**Crystals that contain phosphorus: density and volume per atom**

We calculate the density and volume per atom of 7 crystals that contain phosphorus with MACE-MPA-0, running MACE, and collect the results in this table. The mean atomic mass column needs only the formula of each crystal, not a calculation. Calculations of this kind cannot tell whether every crystal here can be made. Some of them exist only on paper.

| crystal | density (g/cm³) | volume per atom (Å³) | mean atomic mass (u) |
|---|---|---|---|
| GaTlAsP (P3m1) | 6.1 | 25.8 | 95 |
| AlGa3SbAs2P (Cm) | 4.6 | 24.2 | 67 |
| AlIn3P4 (R3m) | 4.1 | 25.1 | 62 |
| MnMo3P4 (P-6m2) | 7.1 | 13.7 | 58 |
| AlGa4InP6 (P3m1) | 3.8 | 21.9 | 51 |
| Al5As4P (I-4) | 3.4 | 22.8 | 47 |
| Al2GaAsP2 (P3m1) | 3.3 | 21.6 | 43 |

The density ranges from 3.3 g/cm³ for Al2GaAsP2 to 7.1 g/cm³ for MnMo3P4. A higher density generally goes with a higher mean atomic mass in this table.

The tendency does not hold for MnMo3P4 and AlGa3SbAs2P. Although MnMo3P4 has a higher density (7.1 g/cm³, against 4.6 g/cm³ for AlGa3SbAs2P), its mean atomic mass of 58 u is lower than the 67 u of AlGa3SbAs2P. The atoms of AlGa3SbAs2P occupy 24.2 Å³ each, compared with 13.7 Å³ for MnMo3P4. This larger volume per atom outweighs the heavier atoms and makes AlGa3SbAs2P the less dense of the two.